Calculated densities of states near the Fermi level of crystals that contain germanium

The 7 crystals that contain germanium in the table were treated with SCAN in VASP, and their densities of states near the Fermi level are given as calculated. Geometries come from a separate, earlier relaxation with r2SCAN+rVV10. Unlike the other columns, the mean atomic mass comes from the formula, not from the calculations.

| crystal | structure | DOS within 0.2 eV of the Fermi level (states/eV per atom) | mean atomic mass (u) |
|---|---|---|---|
| GeSnBr2O2 | P4mm | 0.495 | 63.86 |
| TaSi3Ge2C2 | P3m1 | 0.341 | 54.31 |
| Ga2Ge2Te5 | P-3m1 | 0.338 | 102.52 |
| HfSi3Ge2C2 | P3m1 | 0.255 | 54.00 |
| ZnGeSe2 | P4mm | 0.191 | 73.99 |
| Ge2C3 | R3m | 0.121 | 36.26 |
| ScGeSbTe4 | R3m | 0.093 | 107.11 |

The density of states near the Fermi level ranges from 0.093 states/eV per atom for ScGeSbTe4 to 0.495 states/eV per atom for GeSnBr2O2. Across the table, the density of states near the Fermi level varies without evident dependence on the mean atomic mass.